### Calculated Debye temperature, bulk modulus and longitudinal speed of sound of crystals that contain hafnium

The 14 crystals that contain hafnium in the table below were treated with PET-OMat-S in UPET, and their calculated Debye temperature, bulk modulus and longitudinal speed of sound are listed.

```
crystal     structure  elastic Debye temperature (K)  bulk modulus (GPa)  longitudinal speed of sound (km/s)
MgHfTlAg        F-43m                          174.5               74.76                               3.171
Hf2NiRuSi2       R-3m                          284.4              135.43                               4.619
HfTa2CrN4        P3m1                          311.4              198.47                               5.045
HfZnN2       I4_1/amd                          445.8              179.47                               5.547
ZrHf5N8          R-3m                          400.4              207.04                               5.664
HfVN2             R3m                          424.7              175.85                               5.754
Hf2TiSi6         C222                          457.5              132.26                               5.960
HfWN2            Imm2                          505.4              300.98                               6.006
HfTaO4        P-42_1m                          436.7              226.67                               6.011
HfVCo4Si4        Cmmm                          478.8              182.79                               6.319
HfMoSi2C4        P3m1                          442.8              182.35                               6.440
Hf2TiNbN4        Pmmm                          529.2              275.15                               6.570
Zr2HfSi3N8         P1                          532.4              152.74                               6.754
HfTiC2         P4/mmm                          613.3              233.14                               7.014
```

At 7.014 km/s, the longitudinal speed of sound of HfTiC2 is the highest in the set. The lowest value, 3.171 km/s, belongs to MgHfTlAg. Broadly speaking, the Debye temperature follows the longitudinal speed of sound: where one is higher, the other is usually higher. This tendency is not without exceptions. HfMoSi2C4 has a higher longitudinal speed of sound than HfWN2 (6.440 km/s against 6.006 km/s), yet its Debye temperature is lower (442.8 K against 505.4 K). Of the crystals in the table, 3 contain titanium. Their mean longitudinal speed of sound is 6.515 km/s, whereas the remaining crystals average 5.575 km/s.